### Young's modulus, density and bulk modulus of crystals of space group P4/mmm that contain rhodium

For 15 crystals of space group P4/mmm that contain rhodium, the Young's modulus, density and bulk modulus were calculated with PET-OMat-S, using UPET 0.3.1. The values are given in the table below. The mean atomic mass in the table is not a result of the calculations but follows from the formula.

| crystal | Young's modulus (GPa) | mean atomic mass (u) | density (g/cm³) | bulk modulus (GPa) |
|---|---|---|---|---|
| TaRhRu2 | 307.16 | 121.50 | 13.662 | 256 |
| Co2RhW | 345.26 | 101.15 | 13.331 | 254 |
| TaNbRh6 | 357.65 | 111.41 | 12.518 | 246 |
| Ga2RhRu | 218.73 | 85.86 | 10.253 | 189 |
| Fe5Pd3Rh2 | 174.83 | 80.43 | 9.833 | 143 |
| Al6PtRh4Ir | 165.09 | 80.07 | 9.664 | 193 |
| TaAl2Rh | 176.81 | 84.46 | 9.110 | 169 |
| Al6CoPtRh4 | 192.23 | 68.96 | 8.531 | 184 |
| Al6NiPtRh4 | 179.32 | 68.94 | 8.484 | 182 |
| In2Rh | 91.82 | 110.85 | 8.455 | 85 |
| Al5RhW2 | 178.43 | 75.69 | 8.309 | 158 |
| Mn2GaRh | 124.34 | 70.63 | 8.240 | 139 |
| Ti4CoNiRh2 | 75.19 | 64.36 | 7.477 | 168 |
| Al2RhMo | 181.33 | 63.21 | 7.253 | 170 |
| Al2NiRh | 193.13 | 53.89 | 6.984 | 172 |

The highest Young's modulus in the table is found for TaNbRh6 (357.65 GPa), the lowest for Ti4CoNiRh2 (75.19 GPa). A higher bulk modulus tends to go with a higher Young's modulus in this table. An exception is found in Al6PtRh4Ir and Al2RhMo: Al6PtRh4Ir has the higher bulk modulus of the two (193 GPa against 170 GPa), yet its Young's modulus is lower than that of Al2RhMo (165.09 GPa against 181.33 GPa).